## Results for crystals of three elements: minimum direct gaps

For 10 crystals of three elements, minimum direct gaps were calculated with revPBE in GPAW and are given in the table. Relaxation of the structures had been done with PBEsol, ahead of the calculations listed here. Mean atomic masses were taken from the formulas and were not a result of the calculations.

```
crystal            mean atomic mass (u)  minimum direct gap (eV)
Cd2HgTe3 (I-4m2)                 134.70                     0.34
InAgO2 (R-3m)                     63.67                     1.17
Ga5InP6 (Cm)                      54.11                     1.56
Mg3CdO4 (Cm)                      31.17                     1.69
CuScO2 (R-3m)                     35.12                     2.27
PbZrO3 (P4mm)                     69.28                     2.69
Mg3Ti2O7 (Cmc2_1)                 23.39                     2.98
TiSiO4 (P2)                       23.32                     4.08
CsSbF6 (R-3)                      46.08                     5.43
SiCO4 (F-43m)                     17.35                     6.34
```

Where the mean atomic mass was higher, the minimum direct gap was mostly smaller. PbZrO3 and Ga5InP6 did not fit the tendency. PbZrO3 had the higher mean atomic mass, 69.28 u against 54.11 u, and still the larger minimum direct gap, 2.69 eV against 1.56 eV.